Listed here are 15 crystals that contain aluminium together with their minimum direct gaps. The calculations used HSE06@PBE as implemented in GPAW. The structures used here had earlier been relaxed with r2SCAN. Unlike the other columns, the mean atomic mass needs no calculation beyond the formula.

| crystal | structure | mean atomic mass (u) | minimum direct gap (eV) |
|---|---|---|---|
| Al5GaP4N2 | Cm | 30 | 1.09 |
| LuAlO3 | P6_3/mmc | 50 | 5.82 |
| AlPO4 | P6_422 | 20 | 7.49 |
| Al2GaInP4 | Pm | 45 | 2.25 |
| AlIn3As4 | Cm | 84 | 0.77 |
| K2NaAlF6 | Fm-3m | 24 | 9.49 |
| AlInS3 | R-3 | 48 | 2.61 |
| AlAgMo2O8 | P2/c | 38 | 3.77 |
| Al2GaInP4 | Cm | 45 | 2.52 |
| AlGa7As8 | Pm | 70 | 1.32 |
| AlF3 | R-3c | 21 | 10.49 |
| Al3Ga2InN6 | Pm | 35 | 3.08 |
| AlIn3N4 | Cm | 53 | 1.35 |
| YAl2N3 | P2_1/m | 31 | 2.77 |
| AlGaInP3 | P3m1 | 51 | 1.92 |

Of all entries, AlF3 has the largest minimum direct gap (10.49 eV) and AlIn3As4 the smallest (0.77 eV). As a rule, the entries with a larger minimum direct gap are those with a lower mean atomic mass. Compare LuAlO3 with Al5GaP4N2. LuAlO3 has the larger minimum direct gap, 5.82 eV against 1.09 eV, and still its mean atomic mass of 50 u is higher than the 30 u of Al5GaP4N2. Split by whether they contain indium, the crystals differ in mean minimum direct gap: 2.07 eV for those 7, 5.28 eV for the others.